This table contains calculated values of minimum direct gap and interlayer binding energy for 11 sheets that contain tellurium. All calculations were done in Quantum ESPRESSO using PBE+D3(BJ).

```
crystal                             form  minimum direct gap (eV)  binding energy of the two layers (J/m²)
Bi2Te2Se         turned 180°, Te over Bi                    0.648                                    0.404
Bi2TeSe2            parallel, Se over Se                    1.040                                    0.218
BiSbTe2Se        turned 180°, Te over Se                    0.544                                    0.422
Sb2Te3           turned 180°, Te over Te                    0.710                                    0.239
Sb2TeSeS            parallel, Te over Sb                    0.449                                    0.359
BiSbTe3             parallel, Te over Sb                    0.613                                    0.392
InTe                parallel, Te over In                    1.097                                    0.301
Sb2Te2Se         turned 180°, Te over Sb                    0.436                                    0.422
GaTe       turned 180°, Te over a hollow                    1.232                                    0.319
Bi2Te3              parallel, Te over Te                    0.973                                    0.232
GaInTeSe   turned 180°, Se over a hollow                    1.065                                    0.316
```

The minimum direct gap is largest for GaTe (1.232 eV) and smallest for Sb2Te2Se (0.436 eV). For most crystals in the table, a higher interlayer binding energy corresponds to a smaller minimum direct gap. This does not hold for GaTe and Bi2Te3: GaTe has the higher interlayer binding energy of the two, 0.319 J/m² compared with 0.232 J/m², while its minimum direct gap of 1.232 eV is larger than the 0.973 eV of Bi2Te3. Bi2Te2Se and Sb2TeSeS also deviate from the trend: Bi2Te2Se has the higher interlayer binding energy (0.404 J/m² against 0.359 J/m²), but its minimum direct gap is larger (0.648 eV against 0.449 eV).